### Films that contain tin: ionisation energy, electron affinity and band gap

Calculated values, PW91 in SIESTA: ionisation energy, electron affinity and band gap for 7 films that contain tin, one row per crystal. Geometries: relaxed earlier with PBE, then kept fixed for these calculations.

```
crystal            crystal structure             film  ionisation energy (eV)  electron affinity (eV)  band gap (eV)
GeSnO4(010)                     Cmmm           13.3 Å                     7.4                     6.7           0.72
Si3Ge4Sn2C(010)                   Cm            3.9 Å                     4.8                     4.2           0.68
Ge2SnTe2Se(010)                   Cm            4.2 Å                     4.6                     3.9           0.78
CaMg2Sn2S5(100)               I4/mmm            8.0 Å                     4.6                     3.1           1.44
Si4GeSn(010)                    Imm2  8.1 Å, H-capped                     4.5                     3.6           0.92
Sn4PbTe2S3(11-20)                R3m            8.6 Å                     4.5                     3.5           0.97
Mg2SiSnN4(100)                   I-4            4.7 Å                     4.3                     3.5           0.73
```

Of all rows, GeSnO4(010) shows the largest electron affinity, at 6.7 eV. The smallest electron affinity belongs to CaMg2Sn2S5(100), at 3.1 eV. On the whole the electron affinity falls as the band gap rises, with some exceptions. I note Si4GeSn(010) as an exception. Against Mg2SiSnN4(100), it has the larger band gap (0.92 eV against 0.73 eV), while its electron affinity is larger (3.6 eV against 3.5 eV). The band gap hardly separates GeSnO4(010) from Mg2SiSnN4(100) (0.72 eV against 0.73 eV), while the electron affinity does: 6.7 eV against 3.5 eV.